# Computed mean nearest-neighbour distance, density and formation energy of selected crystals of space group P3m1

For 10 crystals of space group P3m1, the mean nearest-neighbour distance, density and formation energy were calculated with PBEsol using VASP 6.6.1, and the results are given below. The mean atomic mass in the table is not a calculated result but follows directly from the formula.

| crystal | mean nearest-neighbour distance (Å) | mean atomic mass (u) | density (g/cm³) | formation energy (eV/atom) |
|---|---|---|---|---|
| Mg5HgSe2S4 | 2.474 | 51 | 3.5 | −1.14 |
| ZrSi5SnC5 | 1.967 | 34 | 4.4 | 0.12 |
| Zn4TeSe3 | 2.463 | 78 | 5.5 | −0.57 |
| MnZn5O6 | 1.980 | 40 | 5.5 | −1.44 |
| ZnPb3Se4 | 2.702 | 125 | 6.4 | −0.37 |
| Ni3Si5Bi | 2.336 | 58 | 6.4 | −0.32 |
| NiCuSe2 | 2.321 | 70 | 6.5 | −0.17 |
| AgAuBrCl | 2.552 | 105 | 6.5 | −0.13 |
| InBiSe | 2.971 | 134 | 8.2 | −0.15 |
| In3Ag6Au5 | 2.876 | 141 | 13.0 | 0.01 |

The mean nearest-neighbour distance and the mean atomic mass tend to rise together: a larger mean nearest-neighbour distance usually goes with a higher mean atomic mass. Mg5HgSe2S4 and NiCuSe2 break the pattern. The mean nearest-neighbour distance is 2.474 Å for Mg5HgSe2S4 and 2.321 Å for NiCuSe2, yet the mean atomic mass of Mg5HgSe2S4, 51 u, is lower than the 70 u of NiCuSe2. InBiSe has the largest mean nearest-neighbour distance in the table, 2.971 Å, and ZrSi5SnC5 has the smallest, 1.967 Å.